The following table gives the densities of states near the Fermi level for 10 crystals that contain antimony. These values come from PW91 calculations carried out in FLEUR MaX-R8.1. Prior to these calculations, the structures were relaxed with r2SCAN. No calculation enters the mean atomic mass, which is fixed by the chemical formula.

```
crystal            mean atomic mass (u)  DOS within 0.2 eV of the Fermi level (states/eV per atom)
YPd2Sb2 (P4/nmm)                    109                                                       0.49
Al4Sb3P (Cmmm)                       63                                                       0.49
Al4Sb3As (Cmmm)                      69                                                       0.46
GaPt6Sb (P4/mmm)                    170                                                       0.40
LaPd2Sb2 (P4/nmm)                   119                                                       0.38
Zn2PbSbP (P4mm)                      98                                                       0.37
Zn2CdSb2 (P-3m1)                     97                                                       0.26
BSbN2 (R3m)                          40                                                       0.24
InBSb2 (R3m)                         92                                                       0.17
CaZn2Sb2 (P-3m1)                     83                                                       0.04
```

For the 3 crystals that contain zinc, the mean density of states near the Fermi level is 0.22 states/eV per atom. The remaining crystals average 0.38 states/eV per atom. The mean atomic mass and the density of states near the Fermi level show no clear relation in this set.